Films that contain oxygen with their calculated minimum direct gap and electron affinity

Below are 12 films that contain oxygen with their minimum direct gap and electron affinity. The values come from HISS calculations run in the unnamed plane-wave code. Relaxation of the structures was done earlier, using HSE06.

| crystal | crystal structure | film | minimum direct gap (eV) | electron affinity (eV) |
|---|---|---|---|---|
| BeO(101) | P4_2/mnm | 7.0 Å | 7.93 | 1.1 |
| BaMoO4(001) | I4_1/a | 6.3 Å | 6.42 | 2.2 |
| HfO2(110) | Pca2_1 | 10.9 Å | 6.01 | 1.3 |
| Ca2Ge3O8(110) | C2/m | 5.1 Å | 5.84 | 3.0 |
| Mg2V2O7(110) | C2/m | 10.1 Å | 5.39 | 4.0 |
| TiZnO3(10-11) | R-3 | 8.4 Å | 5.34 | 3.0 |
| K2Ge2Pb2O7(10-10) | P-3 | 15.0 Å | 4.30 | 1.8 |
| AlAgO2(10-10) | P6_3/mmc | 10.0 Å | 4.24 | 3.1 |
| CuScO2(11-20) | R-3m | 8.0 Å | 4.08 | 1.3 |
| Pb3O4(100) | Pbam | 13.6 Å | 3.06 | 4.3 |
| Y2ZnNiO6(11-20) | R-3 | 10.9 Å | 2.69 | 5.3 |
| Bi2SO2(001) | Pnnm | 5.7 Å | 1.28 | 4.5 |

There is a broad trend in the table. A larger minimum direct gap tends to go with a smaller electron affinity, though not in every case. Not every crystal fits. Ca2Ge3O8(110) has the larger minimum direct gap (5.84 eV, against 4.08 eV for CuScO2(11-20)) but the larger electron affinity (3.0 eV, against 1.3 eV). Likewise, Mg2V2O7(110) has a larger minimum direct gap than K2Ge2Pb2O7(10-10) (5.39 eV against 4.30 eV), while its electron affinity is larger (4.0 eV against 1.8 eV). Among these crystals, BeO(101) has the largest minimum direct gap (7.93 eV) and Bi2SO2(001) the smallest minimum direct gap (1.28 eV).